**Nickel-doped crystals: distance to the site's neighbours, density of states near the Fermi level, substitution energy and change in volume per atom**

We use the unnamed code to calculate, with PBEsol, the distance to the site's neighbours, density of states near the Fermi level, substitution energy and change in volume per atom of 16 nickel-doped crystals. The table collects the results.

| crystal | crystal structure | defect | mean distance to neighbours (Å) | DOS within 0.4 eV of the Fermi level (states/eV per atom) | substitution energy (eV) | change in volume (%) |
|---|---|---|---|---|---|---|
| Y3Pd4 | R-3 | Ni-doped, cell of 28 atoms | 2.8568 | 0.52 | 1.12 | −0.52 |
| Hf4Co7Ge6 | Im-3m | Ni-doped, cell of 34 atoms | 2.4821 | 0.54 | 0.24 | 0.43 |
| Al4CuW | Cmme | Ni-doped, cell of 36 atoms | 2.5430 | 0.43 | −0.93 | 0.43 |
| Al3Cu2 | P-3m1 | Ni-doped, cell of 30 atoms | 2.5670 | 0.26 | −1.39 | −0.63 |
| Ru | fcc | Ni-doped, cell of 27 atoms | 2.6638 | 1.01 | 0.15 | −0.68 |
| Nb3Pt | Pm-3n | Ni-doped, cell of 32 atoms | 2.8258 | 1.09 | 1.41 | −0.65 |
| AlPd | CsCl type | Ni-doped, cell of 32 atoms | 2.5640 | 0.34 | 0.61 | −0.95 |
| PtMo3 | Pm-3n | Ni-doped, cell of 32 atoms | 2.7113 | 0.99 | 0.55 | −0.87 |
| Hf2Cu | I4/mmm | Ni-doped, −0.8% biaxial strain in the (001) plane, cell of 27 atoms | 2.8889 | 0.57 | −0.52 | −0.42 |
| AlAgTe2 | Pm | Ni-doped, cell of 32 atoms | 2.4802 | 0.45 | −0.59 | −1.83 |
| MnSb | NiAs type | Ni-doped, cell of 32 atoms | 2.6346 | 0.81 | −0.53 | −1.71 |
| W4Si7Ge | Amm2 | Ni-doped, cell of 36 atoms | 2.5942 | 0.30 | 1.28 | −0.14 |
| Fe | bcc | Ni-doped, cell of 32 atoms | 2.4282 | 0.97 | 0.34 | 0.33 |
| MgCo2 | P6_3/mmc | Ni-doped, cell of 36 atoms | 2.4078 | 1.12 | −0.25 | 0.02 |
| Fe2B | I4/mcm | Ni-doped, cell of 24 atoms | 2.4573 | 0.84 | 0.22 | 0.08 |
| Pd2Pt2SiGe | Cm | Ni-doped, cell of 36 atoms | 2.4854 | 0.40 | 2.50 | −0.30 |

We see no clear link between the distance to the site's neighbours and the substitution energy here. The 3 crystals that contain platinum have a mean substitution energy of 1.49 eV, while the others average −0.02 eV. A similar distance to the site's neighbours does not guarantee a similar substitution energy: Ni-doped Hf4Co7Ge6 and Ni-doped Pd2Pt2SiGe give 2.4821 Å and 2.4854 Å, but 0.24 eV and 2.50 eV.